## Computed band gaps for crystals that contain zinc

We calculate the band gaps of 9 crystals that contain zinc with HSE06, using the unnamed code, and collect the results in the table below. All crystal structures are relaxed beforehand with PBEsol. The calculations do not produce the mean atomic mass, which follows from the chemical formula.

```
crystal              mean atomic mass (u)  band gap (eV)
ScZnAu6 (Cmmm)                        162           0.00
ZnAu2SnSe4 (I-42m)                    112           0.00
Zn4Hg2Te3Se3 (P3m1)                   107           0.28
Zn2CdHgTe2Se2 (Pc)                    107           1.15
MgZn4O5 (R3m)                          37           2.71
Zn5Se2S3 (R3m)                         58           2.74
MgZn3O4 (P3m1)                         36           2.88
Mg2Zn3CdO6 (R3)                        38           2.94
Mg5Zn3O8 (R3m)                         28           4.24
```

Averaged over the 4 crystals that contain oxygen, the band gap is 3.19 eV, compared with 0.83 eV for the rest. The mean atomic mass mostly decreases as the band gap increases: a larger band gap usually comes with a lower mean atomic mass. Compared with MgZn4O5, Zn5Se2S3 has a larger band gap (2.74 eV against 2.71 eV) but a higher mean atomic mass (58 u against 37 u), contrary to the trend.